The values in this table come from rigid-ion Morse calculations in LAMMPS and cover the maximum zone-centre phonon frequency without LO shift and density of 7 crystals that contain zinc.

```
crystal	structure	max. phonon at Γ, no LO shift (cm⁻¹)	density (g/cm³)
MgZnGe2O6	R3	865.0	5.593
ZnCu2SiO4	P-3m1	1097.8	5.456
MgZn4O5	Cm	652.2	5.172
CaZn5O6	P-4m2	663.3	5.093
CaZn5O6	P3m1	707.2	5.066
ZnSi2SnO7	C2	1003.7	4.638
Ca2Zn5O7	R3m	720.5	4.598
```

Sorting by density leaves the maximum zone-centre phonon frequency without LO shift without a recognizable pattern. The highest density belongs to MgZnGe2O6 (5.593 g/cm³), the lowest to Ca2Zn5O7 (4.598 g/cm³).